Below are the volume per atom and density of states near the Fermi level of 9 crystals that contain tungsten. All values were calculated at the PBEsol level with the unnamed code.

| crystal | structure | volume per atom (Å³) | DOS within 0.2 eV of the Fermi level (states/eV per atom) |
|---|---|---|---|
| TaW3 | Cu3Au type | 16.5 | 1.373 |
| Ti4W5 | P-3m1 | 15.6 | 1.326 |
| Ta2MnCrW2 | C2/m | 15.1 | 1.213 |
| WSi | CsCl type | 13.9 | 1.083 |
| NbAlRhW | P4mm | 15.3 | 0.755 |
| TaVWC2 | R3m | 11.3 | 0.601 |
| W5Mo3 | P4/mmm | 15.5 | 0.485 |
| Hf2CrWN2 | P4mm | 12.3 | 0.456 |
| TaWO4 | I-4m2 | 11.1 | 0.224 |

At the upper end of the density of states near the Fermi level values is TaW3 with 1.373 states/eV per atom. At the lower end is TaWO4 with 0.224 states/eV per atom. There is a general tendency for the volume per atom to be larger in crystals whose density of states near the Fermi level is higher, with some departures. An exception is WSi: its density of states near the Fermi level (1.083 states/eV per atom) is higher than that of W5Mo3 (0.485 states/eV per atom), yet its volume per atom (13.9 Å³) is smaller than that of W5Mo3 (15.5 Å³).